### Volume per atom, effective electron mass and minimum direct gap across crystals of space group Pm

What follows is a table of 20 crystals of space group Pm. The volume per atom, effective electron mass and minimum direct gap in it were calculated at the PBE level with SIESTA 5.4.2.

```
crystal	volume per atom (Å³)	electron mass (mₑ)	minimum direct gap (eV)
Ge2SnN4	14.17	0.17	0.66
AlGa2TlP4	22.94	0.09	0.68
Ga3InN4	12.92	0.10	0.81
MgZn2CdO4	13.45	0.17	0.86
Ga3InP4	22.65	0.10	0.87
CaZn2CdO4	14.25	0.18	1.05
WSnO5	13.85	0.55	1.10
HfGe2N4	14.38	0.27	1.29
Zn3GeTeSe2S	25.00	0.33	1.37
CaZn3O4	13.55	0.23	1.45
Mg3HgSeS3	25.03	0.18	1.49
MgCdGe2O4	14.96	0.61	1.55
Al2GaInN4	12.26	0.21	1.67
MgZn3SeS3	22.20	0.17	2.03
Ge2SiN4	12.20	0.31	2.35
Ge2SeSO6	16.55	0.62	2.41
RbNaH2O2	17.05	0.51	2.50
BaSrTi2O6	12.78	0.73	2.53
BaZr2PbO6	15.11	0.69	3.47
LaYH2O4	12.44	0.54	4.03
```

As a rough rule, crystals with a larger effective electron mass here also tend to have a larger minimum direct gap, though not in every case. WSnO5 and MgZn3SeS3 go against the trend. The effective electron mass is larger for WSnO5 (0.55 mₑ versus 0.17 mₑ), but the minimum direct gap of WSnO5 (1.10 eV) is smaller than that of MgZn3SeS3 (2.03 eV). In this set, BaSrTi2O6 has the largest effective electron mass, 0.73 mₑ, and AlGa2TlP4 the smallest, 0.09 mₑ. With an effective electron mass of 0.55 mₑ for WSnO5 and 0.54 mₑ for LaYH2O4, the two are close in that respect, yet the minimum direct gap is quite different (1.10 eV versus 4.03 eV). One thing to watch: PBE tends to give slightly larger volumes than measured, and therefore slightly lower densities.